### Table of volume per atom and minimum direct gap for crystals of space group P-3m1

Calculations with r2SCAN in VASP were carried out for 15 crystals of space group P-3m1, and the resulting volume per atom and minimum direct gap are collected below.

| crystal | volume per atom (Å³) | minimum direct gap (eV) |
|---|---|---|
| Hf2GeN4 | 13.585 | 0.898 |
| Li2GaBiO4 | 13.677 | 2.590 |
| MgHfIn2O6 | 12.622 | 1.918 |
| NaIrS2 | 17.955 | 1.565 |
| MgCdSe2 | 21.931 | 1.371 |
| Sc2GaN3 | 10.778 | 2.383 |
| ScIn2N3 | 12.273 | 1.620 |
| Cs2PdC2 | 29.591 | 1.892 |
| MgZn2N2 | 10.878 | 0.715 |
| ZrSiO4 | 22.442 | 4.328 |
| MgCdS2 | 19.142 | 2.070 |
| NaLi2LaBi2 | 25.898 | 1.202 |
| ZrHf2O6 | 10.751 | 4.195 |
| CaBe2P2 | 16.063 | 1.745 |
| SrCa2As2 | 30.721 | 2.287 |

Of the crystals listed, SrCa2As2 has the largest volume per atom, at 30.721 Å³, and ZrHf2O6 the smallest, at 10.751 Å³. For the crystals listed, the minimum direct gap shows no clear dependence on the volume per atom.